We run MACE with MACE-MPA-0+D3(BJ) on 15 crystals of space group Pm and report their calculated volume per atom and formation energy in the table.

| crystal | volume per atom (Å³) | formation energy (eV/atom) |
|---|---|---|
| Cd4Te3Se | 33.5 | -0.41 |
| Zr3Si2GeN8 | 13.7 | -1.03 |
| ZrSi2N4 | 11.9 | -1.10 |
| W3MoTe3Se5 | 22.1 | -0.42 |
| Si3Ge3N8 | 11.4 | -0.74 |
| Si2GeN4 | 11.0 | -0.92 |
| LiNbAlBiO6 | 12.2 | -2.44 |
| GaAlN2 | 10.9 | -1.09 |
| AlGaAsP | 21.5 | -0.43 |
| Ti3Si3N8 | 11.7 | -1.22 |
| W2SeS3 | 18.3 | -0.85 |
| Al4Ga2In2Te3Se5 | 28.0 | -0.48 |
| CdGeI4 | 35.4 | -0.78 |
| Al2Ga2AsP3 | 20.8 | -0.47 |
| Si5GeN8 | 10.7 | -1.10 |

A higher formation energy tends to go with a larger volume per atom in this set. Si3Ge3N8 and Zr3Si2GeN8 run against this tendency: Si3Ge3N8 has the higher formation energy of the two (-0.74 eV/atom against -1.03 eV/atom), yet its volume per atom, 11.4 Å³, is smaller than that of Zr3Si2GeN8, 13.7 Å³.

The comparison of Si2GeN4 with LiNbAlBiO6 gives a further exception. With -0.92 eV/atom against -2.44 eV/atom, Si2GeN4 has the higher formation energy, while its volume per atom of 11.0 Å³ is smaller than the 12.2 Å³ of LiNbAlBiO6. The 3 crystals that contain tellurium have a mean formation energy of -0.44 eV/atom, the others one of -1.01 eV/atom. Cd4Te3Se shows the highest formation energy in the table (-0.41 eV/atom), while LiNbAlBiO6 shows the lowest (-2.44 eV/atom).